Computed volume per atom and density of crystals of three elements

For 17 crystals of three elements, we calculated the volume per atom and density with Stillinger-Weber, using LAMMPS. The results are given below. Unlike the other columns, the mean atomic mass is derived from the formula rather than calculated.

```
crystal           mean atomic mass (u)  volume per atom (Å³)  density (g/cm³)
Zn5SeS4 (I-4m2)                     53                  20.4             4.34
CdZnS2 (Cm)                         60                  22.2             4.53
Zn2SeS (I-42d)                      60                  21.5             4.67
Cd2SeS (Cc)                         84                  26.2             5.32
Zn4TeSe3 (Cm)                       78                  24.3             5.35
Zn4CdSe5 (I-4m2)                    77                  23.7             5.39
Zn4CdSe5 (R3m)                      77                  23.7             5.39
Cd8Se7S (Pm)                        93                  27.3             5.64
ZnCd2Te3 (C2)                      112                  32.0             5.82
Cd2TeSe (Cm)                       108                  30.7             5.83
Cd4Te3Se (Cm)                      114                  32.3             5.85
ZnHgS2 (P-4m2)                      83                  22.3             6.14
Zn2HgSe3 (Imm2)                     95                  24.4             6.43
HgZnTe2 (I-42d)                    130                  30.9             7.00
CdHg3Te4 (R3m)                     153                  33.8             7.53
Hg2TeS (P3m1)                      140                  29.0             8.03
Hg6Te5Se (P3m1)                    160                  32.7             8.12
```

CdHg3Te4 has the largest volume per atom in the table, and Zn5SeS4 has the smallest volume per atom. A higher mean atomic mass is, in most cases, accompanied by a larger volume per atom. The trend does not hold for Hg2TeS and ZnCd2Te3. Although the mean atomic mass of Hg2TeS is higher (140 u compared with 112 u), its volume per atom is smaller, at 29.0 Å³ against 32.0 Å³. Crystals that contain tellurium, 8 in number, have a mean volume per atom of 30.7 Å³, whereas the others have one of 23.5 Å³.